Listed here are 7 films with (0001) faces with their band gap and ionisation energy, all calculated with r2SCAN+D3(BJ) using VASP. Each structure had first been relaxed with PBE.

```
crystal         crystal structure                     film  band gap (eV)  ionisation energy (eV)
GeO2(0001)                      –   10 Å, O at the surface          3.846                   8.705
Lu2O3(0001)                 P-3m1                   17.3 Å          4.571                   6.923
Al2O3(0001)                  R-3c                   17.5 Å          5.582                   6.894
Ge3N4(0001)                P6_3/m                    7.8 Å          1.031                   6.185
Si3N4(0001)                P6_3/m                    4.4 Å          1.574                   6.033
Ge5Se4O6(0001)                  –  10 Å, Se at the surface          0.172                   5.583
Li3Bi(0001)              P6_3/mmc                   12.8 Å          1.094                   3.126
```

The highest ionisation energy in the table belongs to GeO2(0001), at 8.705 eV, and the lowest to Li3Bi(0001), at 3.126 eV. There is a general tendency for a higher ionisation energy to be accompanied by a larger band gap. One departure from the tendency involves GeO2(0001) and Al2O3(0001). Although GeO2(0001) has the higher ionisation energy of the two, at 8.705 eV against 6.894 eV, its band gap of 3.846 eV is smaller than the 5.582 eV of Al2O3(0001). Taking the 4 crystals that contain oxygen separately gives a mean ionisation energy of 7.026 eV, while the remaining crystals average 5.115 eV.